The following table contains calculated densities of states near the Fermi level for 9 crystals of space group P-3m1 that contain nitrogen. The calculations used optB88-vdW as implemented in CP2K 2026.2. The structures used here had been relaxed previously with a separate method, PBE. The mean atomic mass is determined by the formula and requires no calculation.

| crystal | DOS within 0.2 eV of the Fermi level (states/eV per atom) | mean atomic mass (u) |
|---|---|---|
| Hf2NbN3 | 0.338 | 81.98 |
| ZrHf2CN2 | 0.275 | 81.37 |
| TaMoN2 | 0.406 | 76.23 |
| WMo3N4 | 0.368 | 65.96 |
| Zr2NbN3 | 0.367 | 52.90 |
| Ti2NbN3 | 0.457 | 38.44 |
| Ti2NbCN2 | 0.377 | 38.11 |
| Ti3CN2 | 0.394 | 30.60 |
| Ti2CN | 0.422 | 30.44 |

Where the density of states near the Fermi level is higher, the mean atomic mass is mostly lower. Although TaMoN2 has a higher density of states near the Fermi level than Zr2NbN3 (0.406 states/eV per atom and 0.367 states/eV per atom), its mean atomic mass of 76.23 u is higher than the 52.90 u of Zr2NbN3. In addition, Ti2NbN3 has a higher density of states near the Fermi level than Ti3CN2 (0.457 states/eV per atom and 0.394 states/eV per atom, respectively) but a higher mean atomic mass (38.44 u and 30.60 u, respectively), which constitutes a further exception. The 4 crystals that contain titanium have a mean density of states near the Fermi level of 0.412 states/eV per atom, the others a mean of 0.351 states/eV per atom. The density of states near the Fermi level is highest for Ti2NbN3, at 0.457 states/eV per atom, and lowest for ZrHf2CN2, at 0.275 states/eV per atom.